### Density of states at the Fermi level and net spin moment per atom of selected crystals that contain iron

Calculation setup: LDA, code SIESTA. The table gives density of states at the Fermi level and net spin moment per atom for 6 crystals that contain iron. All calculations use structures relaxed previously with PBE.

```
crystal     structure  DOS at the Fermi level (states/eV per atom)  net moment per atom (μB)
Fe5Co2Ni3      P4/mmm                                         0.93                      1.78
RbBaFe4As4       Cmmm                                         0.94                      0.13
Fe5Co2Pd3      P4/mmm                                         0.95                      1.86
CsRbFe4As4       Cmmm                                         0.99                      0.28
Fe4C            Pm-3m                                         1.19                      1.59
FeCoNi           I4mm                                         1.28                      1.60
```

Knowing the net spin moment per atom of a crystal here tells you little about its density of states at the Fermi level.